Crystals of space group P-3m1 that contain ruthenium: bulk modulus, lattice parameter a, c-axis product of resistivity and mean free path and basal-plane Drude plasma energy

The table lists 6 crystals of space group P-3m1 that contain ruthenium together with their bulk modulus, lattice parameter a, c-axis product of resistivity and mean free path and basal-plane Drude plasma energy, as calculated with PBE in VASP 6.6.1.

| crystal | bulk modulus (GPa) | a (Å) | c-axis product of resistivity and mean free path (×10⁻¹⁶ Ω m²) | basal-plane Drude plasma energy (eV) |
|---|---|---|---|---|
| Sc3CuRu2 | 125.0 | 4.5591 | 20.16 | 3.6 |
| NbAl2Ru3 | 221.2 | 4.3434 | 17.55 | 3.8 |
| Sc2AlRu3 | 158.8 | 4.4594 | 10.24 | 4.5 |
| Sc3Cu2Ru | 104.6 | 4.5775 | 9.64 | 4.7 |
| ScAl2Ru3 | 178.9 | 4.3633 | 14.26 | 4.7 |
| Al3Rh2Ru | 201.2 | 4.2392 | 18.22 | 5.4 |

As a rough rule here, the larger the lattice parameter a, the lower the bulk modulus. NbAl2Ru3 and Al3Rh2Ru go against this. The lattice parameter a of NbAl2Ru3 is larger (4.3434 Å versus 4.2392 Å), but its bulk modulus, 221.2 GPa, is higher than the 201.2 GPa of Al3Rh2Ru.